**Table of effective hole masses for crystals of space group Cmmm that contain oxygen**

The values in the table are computed ones: the effective hole masses of 11 crystals of space group Cmmm that contain oxygen, from LDA runs in GPAW. Before these calculations, the structures had already been relaxed with PBE. The mean atomic mass is not a calculated property here. It is taken straight from the composition given by the formula.

| crystal | hole mass (mₑ) | mean atomic mass (u) |
|---|---|---|
| HfTeO4 | 2.900 | 61.68 |
| YNbO4 | 2.306 | 40.97 |
| NbGaO4 | 1.825 | 37.77 |
| Zr2SiGeO8 | 1.751 | 34.26 |
| ZrGeO4 | 1.727 | 37.98 |
| Hf2SiGeO8 | 1.717 | 48.81 |
| HfGeO4 | 1.685 | 52.52 |
| W2TeO9 | 1.681 | 53.27 |
| SiGeSn2O8 | 1.402 | 38.84 |
| SiGe3O8 | 1.319 | 31.16 |
| GeTeO4 | 0.560 | 44.04 |

Sorted from the largest effective hole mass to the smallest effective hole mass, the list starts with HfTeO4 at 2.900 mₑ and ends with GeTeO4 at 0.560 mₑ. The effective hole mass does not follow the mean atomic mass in any clear way across these crystals. If we split the table into the 7 crystals that contain germanium and the rest, the mean effective hole mass comes out at 1.452 mₑ and 2.178 mₑ respectively.